Calculated energy above the bulk and net spin moment per atom of sheets that contain chromium

We calculated the energy above the bulk and net spin moment per atom of 14 sheets that contain chromium with PBE+D3(BJ) in VASP and give the results in the table.

| crystal | form | energy above the bulk (J/m²) | net moment per atom (μB) |
|---|---|---|---|
| Cr2MoS6 | 2 layers | 0.587 | 0.258 |
| NbCrS4 | 2 layers | 0.579 | 0.131 |
| VCrS4 | 2 layers | 0.573 | 0.272 |
| CrMoGe2Te6 | single layer | 0.483 | 0.593 |
| Cr2SiGeTe6 | 4 layers | 0.455 | 0.600 |
| CrSiTe3 | 2 layers | 0.449 | 0.600 |
| CrGeTe3 | single layer | 0.440 | 0.600 |
| CrNiO4 | 2 layers | 0.341 | 0.333 |
| CrCo3O8 | 2 layers | 0.331 | 0.262 |
| CrI2 | 4 layers | 0.295 | 1.333 |
| TiCrI6 | 2 layers | 0.282 | 0.500 |
| Mn3CrO8 | 2 layers | 0.276 | 0.917 |
| Mn2CrO6 | 2 layers | 0.270 | 0.889 |
| CrBr2 | single layer | 0.248 | 1.333 |

- The mean net spin moment per atom is 0.220 μB for the 3 crystals that contain sulfur and 0.724 μB for those that do not.
- Crystals with a higher energy above the bulk mostly have a smaller net spin moment per atom, though not in every case.
- This does not hold for CrMoGe2Te6 against CrCo3O8. With 0.483 J/m² its energy above the bulk is higher than the 0.331 J/m² of CrCo3O8, but its net spin moment per atom is larger: 0.593 μB compared with 0.262 μB.
- The same holds for Cr2SiGeTe6 against CrNiO4. With 0.455 J/m², the energy above the bulk of Cr2SiGeTe6 is higher than that of CrNiO4 (0.341 J/m²), and still the net spin moment per atom of Cr2SiGeTe6, 0.600 μB, is larger than that of CrNiO4, 0.333 μB.